Calculations with PBEsol in Quantum ESPRESSO gave the density and mean nearest-neighbour distance of the 7 crystals of space group R3m listed here.

```
crystal      density (g/cm³)  mean nearest-neighbour distance (Å)
Al2PN                   2.75                                2.027
Ga2In2AsP3              4.78                                2.432
Cd5Se2S3                5.18                                2.547
Cd2AsBr                 5.22                                2.622
Al3Ga4InSb8             5.11                                2.659
In5Sb2As3               5.64                                2.671
GaInSb2                 5.62                                2.694
```

In5Sb2As3 had the highest density in the table (5.64 g/cm³), and Al2PN had the lowest density (2.75 g/cm³). Crystals with a larger mean nearest-neighbour distance mostly had a higher density as well. Al3Ga4InSb8 and Cd5Se2S3 did not follow this tendency. Al3Ga4InSb8 had the larger mean nearest-neighbour distance of the two (2.659 Å against 2.547 Å), but its density of 5.11 g/cm³ was lower than the 5.18 g/cm³ of Cd5Se2S3. The mean density was 5.46 g/cm³ for the 3 crystals that contain antimony, and 4.48 g/cm³ for the rest.